Calculated values of minimum optical phonon frequency, formation energy and density for crystals that contain tin

This table holds calculated values, not measured ones: the minimum optical phonon frequency, formation energy and density of 12 crystals that contain tin, obtained with MACE-MPA-0 in MACE. The column for mean atomic mass needs no calculation. It follows from the formula of each crystal.

```
crystal               min. optical phonon at Γ (cm⁻¹)  formation energy (eV/atom)  density (g/cm³)  mean atomic mass (u)
BaMgSn2O6 (P4/mmm)                             -221.8                      -1.960              6.0                  49.5
BaSrCaMgSn2O8 (P3m1)                           -178.4                      -2.337              5.0                  46.8
MoSnSe4 (Imma)                                 -146.9                      -0.331              5.7                  88.4
Hf3SnPb2O9 (P4/mmm)                            -138.3                      -2.670              9.4                  80.8
SnSeO5 (Pnma)                                  -118.4                      -1.017              3.8                  39.7
NbSnPb2O6 (Pmm2)                                -78.9                      -1.840              7.4                  72.2
SnPbO3 (Amm2)                                   -59.2                      -1.530              8.7                  74.8
Zr3Mn3Sn2 (P-6m2)                                24.3                      -0.046              7.2                  84.5
MgInAu2Sn (P-6m2)                                30.5                      -0.334              9.2                 130.4
Si3Ge2Sn2C3 (P3m1)                               38.6                       0.403              4.9                  50.3
Mn5NiGeSn (Amm2)                                 68.0                      -0.016              8.2                  65.6
FeNi2Sn3 (Cmmm)                                  82.4                      -0.132              8.4                  88.2
```

- I find the highest minimum optical phonon frequency for FeNi2Sn3, 82.4 cm⁻¹, and the lowest for BaMgSn2O6, -221.8 cm⁻¹.
- A higher minimum optical phonon frequency usually goes with a higher formation energy here.
- NbSnPb2O6 and MoSnSe4 go against this: with -78.9 cm⁻¹ against -146.9 cm⁻¹, NbSnPb2O6 has the higher minimum optical phonon frequency, while its formation energy (-1.840 eV/atom) is lower than that of MoSnSe4 (-0.331 eV/atom).
- Averaged over the 6 crystals that contain oxygen, the minimum optical phonon frequency is -132.5 cm⁻¹, compared with 16.1 cm⁻¹ for the remaining crystals.

Before reading the table, keep in mind that a negative frequency is my way of recording an imaginary one. If a structure shows an imaginary frequency, it is not stable in this form.